For 10 cadmium-doped crystals, the change in volume per atom and distance to the site's neighbours were calculated with r2SCAN using the unnamed code. The results are given in the table.

| crystal | crystal structure | defect | change in volume (%) | mean distance to neighbours (Å) |
|---|---|---|---|---|
| CaLiSn | P-6m2 | Cd-doped, cell of 36 atoms | 0.168 | 2.87 |
| ZnTe | zinc blende | Cd-doped, cell of 32 atoms | 1.337 | 2.80 |
| Ag2Au7 | P-31m | Cd-doped, cell of 27 atoms | 0.558 | 2.91 |
| AlGaIn2N4 | I-4 | Cd-doped, cell of 32 atoms | 2.316 | 2.20 |
| GaInSb2 | P3m1 | Cd-doped, cell of 36 atoms | −0.636 | 2.77 |
| MgIn7 | Fm-3m | Cd-doped, cell of 32 atoms | 0.438 | 3.32 |
| Ag | fcc | Cd-doped, cell of 27 atoms | 0.488 | 2.92 |
| LaYAl2O6 | R32 | Cd-doped, cell of 40 atoms | 4.266 | 2.15 |
| Al6Sb3AsP2 | Pmm2 | Cd-doped, cell of 48 atoms | 0.529 | 2.75 |
| GaFe3 | Cu3Au type | Cd-doped, cell of 32 atoms | 1.698 | 2.64 |

The distance to the site's neighbours tends to decrease as the change in volume per atom increases: crystals whose change in volume per atom is larger mostly have a smaller distance to the site's neighbours. Compared with Cd-doped GaInSb2, Cd-doped Ag2Au7 has a larger change in volume per atom (0.558 % against −0.636 %) and nevertheless a larger distance to the site's neighbours (2.91 Å against 2.77 Å). The mean change in volume per atom is 2.370 % over the 3 entries that contain aluminium and 0.579 % over all other entries.